Point defects in crystals that contain indium: change in volume per atom and distance to the site's neighbours

The following table contains change in volume per atom and distance to the site's neighbours for 7 point defects in crystals that contain indium. The values were calculated with VASP at the PBEsol level.

```
crystal     crystal structure                      defect  change in volume (%)  mean distance to neighbours (Å)
VInC2                     R3m                       25% P                13.575                             2.38
AlGa3In2N6               P3m1                    16.7% Ge                12.591                             2.47
AlGaInN3                 P3m1  Ge-doped, cell of 24 atoms                 1.504                             1.96
Ga3In2As4P                R3m  Si-doped, cell of 30 atoms                 0.122                             2.43
Ga6InSb7                 Imm2                    7.14% Se                −0.110                             2.61
In2AsP                   P3m1                    5.56% Ge                −0.322                             2.46
GaInP2                   P3m1  Si-doped, cell of 32 atoms                −1.712                             2.30
```

Of all entries, the change in volume per atom is largest for VInC2 with 25% P (13.575 %) and smallest for Si-doped GaInP2 (−1.712 %). The values in the table give no indication of a clear link between the distance to the site's neighbours and the change in volume per atom. The change in volume per atom is 12.591 % for AlGa3In2N6 with 16.7% Ge and −0.322 % for In2AsP with 5.56% Ge, a clear difference, even though the distance to the site's neighbours is almost the same (2.47 Å and 2.46 Å). For the 3 crystals that contain phosphorus, the change in volume per atom averages −0.637 %, whereas the remaining crystals average 6.890 %.